In this exercise we look at 11 point defects in crystals that contain copper. For each one, the density of states near the Fermi level and distance to the site's neighbours were calculated with HSE06, using the unnamed plane-wave code.

```
crystal   crystal structure                      defect  DOS within 0.4 eV of the Fermi level (states/eV per atom)  mean distance to neighbours (Å)
CaCu2O3                Pmmn                     16.7% H                                                      0.145                             1.63
LaCuO3                 R-3c                      25% Cd                                                      0.204                             2.15
MgCu2O3                Pmmn                     8.33% F                                                      0.192                             2.19
Cu3AsSe4              I-42m  Mo-doped, cell of 32 atoms                                                      0.141                             2.35
Nb2Al3Cu           P6_3/mmc                    16.7% Pd                                                      0.245                             2.51
Cu                      fcc                     12.5% V                                                      0.289                             2.61
Al3Cu2                P-3m1  In-doped, cell of 30 atoms                                                      0.218                             2.61
Cu3Au            Cu3Au type  In-doped, cell of 32 atoms                                                      0.245                             2.70
Ti2Cu                I4/mmm                      20% Ni                                                      0.393                             2.75
Al2Cu                I4/mcm                    6.25% Ni                                                      0.277                             2.88
YMgCu                 P-62m                    5.56% Lu                                                      0.703                             3.18
```

The distance to the site's neighbours ranges from 1.63 Å for CaCu2O3 with 16.7% H up to 3.18 Å for YMgCu with 5.56% Lu. As a rule, density of states near the Fermi level and distance to the site's neighbours move together in this table. A higher density of states near the Fermi level tends to come with a larger distance to the site's neighbours, though not in every case. Compare LaCuO3 with 25% Cd and Mo-doped Cu3AsSe4. LaCuO3 with 25% Cd has the higher density of states near the Fermi level, 0.204 states/eV per atom against 0.141 states/eV per atom. But its distance to the site's neighbours, 2.15 Å, is smaller than the 2.35 Å of Mo-doped Cu3AsSe4. Among the crystals, 3 contain oxygen. Their distance to the site's neighbours averages 1.99 Å, and that of the other crystals averages 2.70 Å.